Computed lattice parameter a, maximum atomic spin moment and formation energy for crystals of space group I-42d that contain oxygen

Listed below are the lattice parameter a, maximum atomic spin moment and formation energy of 10 crystals of space group I-42d that contain oxygen, as calculated with PBE+U using VASP 6.6.1.

| crystal | a (Å) | max. spin moment of an atom (μB) | formation energy (eV/atom) |
|---|---|---|---|
| Cs5FeCo2O6 | 8.52 | 4.08 | -1.484 |
| K5FeCo2O6 | 8.53 | 4.09 | -1.540 |
| K5VFe2O6 | 8.66 | 3.65 | -1.708 |
| K5Mn3O6 | 8.69 | 4.43 | -1.662 |
| Rb5FeCo2O6 | 8.73 | 4.09 | -1.497 |
| Rb3K2Fe3O6 | 8.79 | 4.12 | -1.580 |
| CsRb4Fe3O6 | 8.83 | 4.12 | -1.556 |
| Cs5FeNi2O6 | 8.85 | 4.10 | -1.349 |
| Rb5Mn3O6 | 8.90 | 4.44 | -1.621 |
| Cs5Mn3O6 | 9.03 | 4.43 | -1.610 |

- The maximum atomic spin moment ranges from 3.65 μB for K5VFe2O6 to 4.44 μB for Rb5Mn3O6.
- In general, a larger lattice parameter a is accompanied by a larger maximum atomic spin moment.
- An exception to this trend is Cs5FeNi2O6: its lattice parameter a is larger than that of K5Mn3O6 (8.85 Å vs 8.69 Å), yet its maximum atomic spin moment is smaller (4.10 μB vs 4.43 μB).
- The maximum atomic spin moment varies non-monotonically down the group in the series K5Mn3O6 4.43 μB, Rb5Mn3O6 4.44 μB, Cs5Mn3O6 4.43 μB.
- The 3 crystals that contain manganese have a mean maximum atomic spin moment of 4.43 μB, whereas the mean for the remaining crystals is 4.04 μB.